# Computed band gaps of crystals of space group C2

For 8 crystals of space group C2 we calculated the band gaps with PBEsol in GPAW 26.7.0, and the table collects the results. These calculations use structures that were relaxed with a different method, PBE. Unlike the other columns, the mean atomic mass is fixed by the formula alone.

```json
[
  {"crystal": "TiMoSi2Ge2", "band gap (eV)": 0.00, "mean atomic mass (u)": 57.54},
  {"crystal": "HfTiSi3Ge", "band gap (eV)": 0.00, "mean atomic mass (u)": 63.87},
  {"crystal": "TaNb3P4", "band gap (eV)": 0.00, "mean atomic mass (u)": 72.95},
  {"crystal": "PdPtF8", "band gap (eV)": 0.67, "mean atomic mass (u)": 45.35},
  {"crystal": "K4Na4Si3GeAs8", "band gap (eV)": 0.70, "mean atomic mass (u)": 50.23},
  {"crystal": "Al3BiAs2O12", "band gap (eV)": 1.81, "mean atomic mass (u)": 35.10},
  {"crystal": "SiSn2CO8", "band gap (eV)": 2.38, "mean atomic mass (u)": 33.79},
  {"crystal": "LuInSi2O7", "band gap (eV)": 3.26, "mean atomic mass (u)": 41.63}
]
```

If you sort by mean atomic mass, the band gap tends to drop as you go along. It is a tendency, not a strict rule. One pair that breaks the pattern is K4Na4Si3GeAs8 and PdPtF8. The mean atomic mass of K4Na4Si3GeAs8 is 50.23 u and that of PdPtF8 is 45.35 u, yet the band gap of K4Na4Si3GeAs8, 0.70 eV, is larger than the 0.67 eV of PdPtF8. A quick split helps here: the 3 crystals that contain oxygen come to 2.48 eV in mean band gap, the others to 0.27 eV.